**Crystals of four elements: calculated volume per atom, minimum optical phonon frequency and electronic permittivity**

Calculations with r2SCAN in the unnamed code yielded the volume per atom, minimum optical phonon frequency and electronic permittivity of 10 crystals of four elements, which are listed below.

```
crystal,structure,volume per atom (Å³),min. optical phonon at Γ (cm⁻¹),electronic relative permittivity
TaNbIn2O8,P2,12.09,114.50,4.7
LiAl3As2Se2,P-4m2,22.97,67.23,6.1
Zn4CdSe2S3,R3m,21.93,33.74,5.8
ZrHfSi2O8,Cm,11.62,117.52,3.6
AlGa2As2P,P3m1,21.97,60.76,9.7
ScAlGa2N4,P-42m,11.86,190.17,5.5
Na3Y3Se5S,Cm,25.10,86.24,5.3
Cu2B2SeS3,C2,14.72,89.63,8.1
Sr2HfSiO6,Fm-3m,11.59,98.11,3.9
Mg2SiGeO6,R3,9.22,248.37,3.2
```

The volume per atom is largest for Na3Y3Se5S (25.10 Å³) and smallest for Mg2SiGeO6 (9.22 Å³). In general, a higher minimum optical phonon frequency is accompanied by a smaller volume per atom. One departure from the trend involves Na3Y3Se5S and Zn4CdSe2S3: Na3Y3Se5S has the higher minimum optical phonon frequency of the two (86.24 cm⁻¹ versus 33.74 cm⁻¹) but the larger volume per atom (25.10 Å³ versus 21.93 Å³). ScAlGa2N4 and Sr2HfSiO6 likewise do not follow the tendency. With 190.17 cm⁻¹, the minimum optical phonon frequency of ScAlGa2N4 is higher than the 98.11 cm⁻¹ of Sr2HfSiO6, but its volume per atom (11.86 Å³) is larger than that of Sr2HfSiO6 (11.59 Å³). The mean volume per atom is 11.13 Å³ for the 4 crystals that contain oxygen and 19.76 Å³ for the rest of the set. Calculations of this kind do not establish whether all of these crystals can be made, and some of them exist only on paper.